Calculations with GFN1-xTB in tblite provided the maximum shift of a host atom and maximum gap near the Fermi level for the 7 point defects in crystals that contain silver in the following table.

\begin{tabular}{lrrrr}
\hline
crystal & crystal structure & defect & max. shift of a host atom (Å) & max. gap near the Fermi level (eV) \\
\hline
Ag4Br3Cl & Pm-3m & H interstitial, cell of 33 atoms & 1.0 & 1.7 \\
Ag2BrCl & R-3m & Cl vacancy, −1.5\% biaxial strain in the (0001) plane, cell of 27 atoms & 0.8 & 1.5 \\
NaAg3Br2Cl2 & P4mm & Cl vacancy (next to 2 Ag and 4 Na), cell of 31 atoms & 0.6 & 1.7 \\
AgCl & rock salt & Ag interstitial, cell of 33 atoms & 0.4 & 1.6 \\
Cu3AgBr4 & P-42m & Ag vacancy, −2\% biaxial strain in the (001) plane, cell of 31 atoms & 0.2 & 2.3 \\
AgBr & rock salt & Ag vacancy, cell of 31 atoms & 0.1 & 1.8 \\
CuAg3I4 & P-43m & Cu vacancy, cell of 31 atoms & 0.0 & 2.9 \\
\hline
\end{tabular}

Of all entries, the H interstitial in Ag4Br3Cl has the largest maximum shift of a host atom (1.0 Å) and the Cu vacancy in CuAg3I4 the smallest (0.0 Å). Crystals with a larger maximum gap near the Fermi level mostly have a smaller maximum shift of a host atom. Compared with the Ag interstitial in AgCl, the H interstitial in Ag4Br3Cl has the larger maximum gap near the Fermi level (1.7 eV against 1.6 eV), but its maximum shift of a host atom, 1.0 Å, is larger than the 0.4 Å of the Ag interstitial in AgCl. Averaged over the 4 crystals that contain chlorine, the maximum shift of a host atom is 0.7 Å, compared with 0.1 Å for the rest.